Calculated maximum gap near the Fermi level and maximum shift of a host atom are given below for 16 point defects in crystals that contain germanium. All values were obtained with r2SCAN+rVV10 using the unnamed plane-wave code.

```
crystal      crystal structure                                                       defect  max. gap near the Fermi level (eV)  max. shift of a host atom (Å)
SiGeO4                    Cmmm                          Ge-on-Si antisite, cell of 24 atoms                                 4.0                          0.079
Ge4SnTe4Se                 R3m            Sn-on-Ge antisite (site 1 of 4), cell of 30 atoms                                 0.6                          0.117
Ge                     diamond                            Ge interstitial, cell of 33 atoms                                 0.4                          0.141
Ge2SiN4                    R3m                   Ge vacancy (6-fold site), cell of 27 atoms                                 0.6                          0.161
GeBi4Te7                 P-3m1                   Te vacancy (site 1 of 4), cell of 35 atoms                                 0.5                          0.194
Sc2Ge2Te5                P-3m1                                 Ge vacancy, cell of 35 atoms                                 0.9                          0.262
Ge4TeSe2S                   Pm                          Ge-on-Te antisite, cell of 32 atoms                                 0.4                          0.310
Ge2Sb4Te7Se                 Cm            Se-on-Ge antisite (site 2 of 2), cell of 28 atoms                                 0.2                          0.330
GeBiSbTe4                  R3m                            Ge interstitial, cell of 29 atoms                                 0.3                          0.357
GeSb2S4                    R3m            Ge-on-Sb antisite (site 1 of 2), cell of 28 atoms                                 0.4                          0.384
GeBiSb3Se7                P3m1                   Se vacancy (site 5 of 7), cell of 35 atoms                                 0.5                          0.403
Si3GeO8                     P1            Ge-on-Si antisite (site 2 of 3), cell of 24 atoms                                 5.4                          0.491
GeSnTeSe                    Pm  Se-on-Ge antisite (next to 1 Se and 2 Te), cell of 32 atoms                                 0.2                          0.542
Ge3I5Br                   P3m1                    I vacancy (site 2 of 5), cell of 35 atoms                                 0.7                          1.058
ScInSiGeO7                  P1                            Ge interstitial, cell of 34 atoms                                 2.5                          1.419
Ge2SnO6                     C2                            Ge interstitial, cell of 37 atoms                                 2.2                          1.496
```

Of the crystals listed, the Ge interstitial in Ge2SnO6 has the largest maximum shift of a host atom (1.496 Å) and the Ge-on-Si antisite in SiGeO4 the smallest (0.079 Å). In this table there is no clear relation between the maximum gap near the Fermi level and the maximum shift of a host atom. The 4 crystals that contain oxygen have a mean maximum shift of a host atom of 0.871 Å. For the remainder the mean is 0.355 Å.